Calculated values of effective electron mass and band gap for crystals that contain arsenic

For 8 crystals that contain arsenic, the effective electron mass and band gap were calculated with mBJ using VASP 6.6.1. The results are given in the table below. The geometries used here were taken from earlier relaxations with r2SCAN. Unlike the other columns, the mean atomic mass was derived from the chemical formula rather than from the calculations.

```
crystal         structure  electron mass (mₑ)  band gap (eV)  mean atomic mass (u)
Li2SbAsO6              R3                0.61           5.15                    31
ScNiAs       half-Heusler                1.08           0.49                    60
Al3Ga3SbAs5            Cm                0.16           1.31                    66
Sc2AsPO8            I-4m2                0.91           5.32                    27
AgHgAsS3               Cc                0.63           1.78                    80
Al3CuAs2Te2         P-4m2                0.41           1.31                    69
InAs          zinc blende                0.04           0.55                    95
In6SbAsP4              Cm                0.08           0.88                    84
```

In most cases, a higher mean atomic mass was accompanied by a smaller effective electron mass. Compared with Al3Ga3SbAs5, AgHgAsS3 had a higher mean atomic mass (80 u against 66 u) but a larger effective electron mass (0.63 mₑ against 0.16 mₑ), contrary to the trend. For the 3 crystals that contain antimony, the effective electron mass averaged 0.28 mₑ. The other crystals averaged 0.61 mₑ. Among these crystals, the effective electron mass reached its maximum of 1.08 mₑ for ScNiAs and its minimum of 0.04 mₑ for InAs.